## A table of mean nearest-neighbour distance and density for crystals that contain aluminium

The values in the following table, the mean nearest-neighbour distance and density of 11 crystals that contain aluminium, were obtained from PBEsol calculations in VASP. The mean atomic mass needs no calculation of the crystal, since it follows from the formula alone.

```
crystal              mean nearest-neighbour distance (Å)  mean atomic mass (u)  density (g/cm³)
AlBiO4 (P3_221)                                    1.808                  50.0             5.42
Al2CO (R3m)                                        1.915                  20.5             2.99
Al5Sb2AsN2 (C2)                                    2.123                  48.1             4.35
Ti3Nb3Al2C4 (P3m1)                                 2.252                  43.7             5.70
Al2GaInP4 (P1)                                     2.378                  45.3             3.50
AlCo4Ni2Pt (R-3m)                                  2.395                  71.9            10.50
Al3In5AsP7 (Cm)                                    2.453                  59.2             4.15
Al12CuAgIr2 (P3m1)                                 2.533                  55.0             5.65
Al3CdPd2 (Fmm2)                                    2.608                  67.7             6.72
AlNi2Cu3AgSn (Pmm2)                                2.613                  70.2             8.87
La2Al6CuAu (P4mm)                                  2.618                  70.0             5.86
```

Among these crystals, Al2CO has the lowest density, 2.99 g/cm³, and AlCo4Ni2Pt the highest, 10.50 g/cm³. On the whole, the density is higher where the mean atomic mass is higher, although the rule is not strict. Al3In5AsP7 and Ti3Nb3Al2C4 provide a counterexample. The mean atomic mass of Al3In5AsP7 is higher (59.2 u against 43.7 u), but the density of Al3In5AsP7 is lower (4.15 g/cm³ against 5.70 g/cm³). The lower density of Al3In5AsP7 compared with Ti3Nb3Al2C4 comes entirely from the space its atoms occupy. Its atoms are heavier on average, but its volume per atom of 23.703 Å³, against 12.735 Å³ for Ti3Nb3Al2C4, more than offsets this, as density is mass per atom divided by volume per atom. AlNi2Cu3AgSn and La2Al6CuAu have nearly the same mean atomic mass, 70.2 u and 70.0 u, but clearly different densities, 8.87 g/cm³ and 5.86 g/cm³.